**Calculated formation energy and density of states near the Fermi level of crystals of three elements**

In the following table, 10 crystals of three elements are compared by their formation energy and density of states near the Fermi level, each value calculated with PBE+D3(BJ) in VASP 6.6.1.

```
crystal          formation energy (eV/atom)  DOS within 0.2 eV of the Fermi level (states/eV per atom)
GaTlTe2 (P-6m2)                      -0.134                                                       0.10
MoPBr (R3m)                          -0.314                                                       0.18
MgSiSb2 (R3m)                         0.151                                                       0.33
SrHfTe6 (Amm2)                       -0.647                                                       0.37
VCrS4 (P-6m2)                        -0.890                                                       0.37
TiNbS4 (P3m1)                        -1.269                                                       0.40
NbWSe4 (Cm)                          -0.700                                                       0.49
VPtTe4 (C2/m)                        -0.267                                                       0.54
NaGaS2 (P-6m2)                       -0.277                                                       0.61
NbGaS4 (P-6m2)                       -0.641                                                       1.00
```

At one end of the range lies NbGaS4, with a density of states near the Fermi level of 1.00 states/eV per atom. At the other lies GaTlTe2, with 0.10 states/eV per atom. Here, formation energy and density of states near the Fermi level vary without any clear connection between them.

Averaged over the 3 crystals that contain niobium, the density of states near the Fermi level is 0.63 states/eV per atom. For the remaining crystals the mean is 0.36 states/eV per atom. For SrHfTe6, the formation energy is -0.647 eV/atom and the density of states near the Fermi level is 0.37 states/eV per atom. For NbGaS4, the formation energy is nearly the same at -0.641 eV/atom, while the density of states near the Fermi level is clearly different at 1.00 states/eV per atom.